For 11 crystals that contain hafnium, mean nearest-neighbour distance and density were calculated with LDA using GPAW 26.7.0. The results are listed below. The mean atomic mass needs no calculation. It is fixed by the formula.

```
crystal,mean nearest-neighbour distance (Å),mean atomic mass (u),density (g/cm³)
BaHf2PbO6 (Amm2),2.1433,79.8,9.5
SrHfMn2Ga10 (Pmmm),2.5468,76.7,7.7
Hf3NbC4 (Pm-3m),2.2677,84.6,12.0
HfSiSe (P4/nmm),2.6420,95.2,9.2
SrHfO3 (I4/mcm),2.1557,62.8,7.9
HfTiW2Si4 (Pmm2),2.5637,88.3,9.8
HfW (CsCl type),2.8297,181.2,17.2
Hf2Ni (I4/mcm),2.6265,138.6,13.8
HfGeO3 (cubic perovskite),2.1830,59.8,7.6
Ba2HfPbO6 (P4/mmm),2.2373,75.6,8.6
HfSiS (P4/nmm),2.5594,79.5,8.3
```

HfW has the largest mean nearest-neighbour distance, 2.8297 Å, and BaHf2PbO6 the smallest, 2.1433 Å. Mean nearest-neighbour distance generally follows mean atomic mass: crystals whose mean atomic mass is higher mostly have a larger mean nearest-neighbour distance. The tendency does not hold for BaHf2PbO6 and Ba2HfPbO6. With mean atomic mass values of 79.8 u and 75.6 u, the mean nearest-neighbour distance of BaHf2PbO6 is smaller: 2.1433 Å against 2.2373 Å.